## Crystals of space group P2_13 and their mean nearest-neighbour distance and density

The table below lists mean nearest-neighbour distance and density for 6 crystals of space group P2_13. All values are calculated, using SevenNet-0+D3(BJ) in SevenNet.

| crystal | mean nearest-neighbour distance (Å) | density (g/cm³) |
|---|---|---|
| RhAsTe | 2.533 | 8.689 |
| CoSi | 2.294 | 6.858 |
| ZrSO | 2.267 | 4.943 |
| Hg3PIO4 | 1.979 | 8.700 |
| Hg3PBrO4 | 1.949 | 8.485 |
| Hg3PClO4 | 1.930 | 8.235 |

Hg3PClO4 has the smallest mean nearest-neighbour distance here, 1.930 Å. At the other end is RhAsTe, with 2.533 Å. I see no clear link between density and mean nearest-neighbour distance in this table. The density is almost equal for RhAsTe (8.689 g/cm³) and Hg3PIO4 (8.700 g/cm³). The mean nearest-neighbour distance is not. It is 2.533 Å for RhAsTe and 1.979 Å for Hg3PIO4.